### Calculated elastic constant C12, minimum optical phonon frequency, birefringence and refractive index of crystals that contain caesium

We calculated the elastic constant C12, minimum optical phonon frequency, birefringence and refractive index of 15 crystals that contain caesium with PBEsol as implemented in VASP, and the table that follows reports the values obtained.

```
crystal,C12 (GPa),min. optical phonon at Γ (cm⁻¹),"birefringence, extraordinary less ordinary index",long-wavelength refractive index
CsMgF3 (cubic perovskite),51.9,151.6,0.0000,1.6
CsRbF2 (P4/mmm),40.1,-33.3,0.0094,1.6
CsLiS (P6_3/mmc),15.2,45.2,0.1386,2.0
Cs2InAgF6 (Fm-3m),37.7,56.6,0.0000,1.7
Cs4SnS4 (P-43m),9.0,29.8,0.0000,2.0
Cs2PtH6 (Fm-3m),10.7,58.6,0.0000,1.7
Cs2TaNbO6 (Fm-3m),96.9,-286.3,0.0000,2.6
Cs2SnF6 (Fm-3m),11.1,42.7,0.0000,1.5
Cs2NiF6 (Fm-3m),14.4,63.3,0.0000,1.5
CsLaSe2 (R-3m),19.5,52.9,-0.2336,2.3
Cs2GeF6 (Fm-3m),13.6,61.0,0.0000,1.5
Cs2TeI6 (Fm-3m),8.9,12.7,0.0000,2.4
Cs2NaInF6 (Fm-3m),25.8,70.7,0.0000,1.5
Cs2SiF6 (Fm-3m),14.9,63.1,0.0000,1.4
CsKMgS2 (P-4m2),32.6,42.1,0.0503,2.1
```

As a rule, though not without exceptions, the crystals with a higher refractive index are those with a lower minimum optical phonon frequency. An exception to the trend appears when CsLaSe2 is compared with CsRbF2. The refractive index of CsLaSe2, 2.3, is higher than that of CsRbF2, 1.6, and still its minimum optical phonon frequency is higher, 52.9 cm⁻¹ against −33.3 cm⁻¹.

At the upper end of the minimum optical phonon frequency values stands CsMgF3 with 151.6 cm⁻¹, and at the lower end stands Cs2TaNbO6 with −286.3 cm⁻¹. Along the series Cs2SiF6 63.1 cm⁻¹, Cs2GeF6 61.0 cm⁻¹, Cs2SnF6 42.7 cm⁻¹, in which a single element is replaced by the next heavier member of its group, the minimum optical phonon frequency falls at every step. As recorded in the phonon table that follows, imaginary frequencies are written as negative values. Whenever one appears, the structure cannot be regarded as stable in its present form.